Calculated Young's modulus, mean nearest-neighbour distance, formation energy and bulk modulus of crystals that contain oxygen

Here you will find 6 crystals that contain oxygen with their Young's modulus, mean nearest-neighbour distance, formation energy and bulk modulus, each value calculated using PBE as implemented in GPAW 26.7.0.

```
crystal          Young's modulus (GPa)  mean nearest-neighbour distance (Å)  formation energy (eV/atom)  bulk modulus (GPa)
HfO2 (Pca2_1)                    279.5                                 2.08                      −3.440              209.13
GeSnO4 (I-4m2)                   165.2                                 1.95                      −1.521              153.85
NaTaO3 (P4/mbm)                  262.1                                 2.11                      −2.626              137.75
SnO2 (Fd-3m)                      41.1                                 1.92                      −1.216               77.16
RbKSn2O3 (R-3m)                   44.6                                 2.36                      −1.428               26.57
ScAsO4 (I-4)                      17.2                                 1.75                      −2.137                9.73
```

Of all entries, SnO2 has the highest formation energy (−1.216 eV/atom) and HfO2 has the lowest formation energy (−3.440 eV/atom). As a rough rule in this set, the higher the formation energy, the lower the Young's modulus, with some pairs breaking the pattern. Compare RbKSn2O3 with ScAsO4. The formation energy is −1.428 eV/atom for RbKSn2O3 and −2.137 eV/atom for ScAsO4, so RbKSn2O3 has the higher formation energy. Even so, its Young's modulus is higher: 44.6 GPa against 17.2 GPa. If you separate out the 3 crystals that contain tin, their mean formation energy comes to −1.388 eV/atom. The remaining crystals have a mean of −2.734 eV/atom.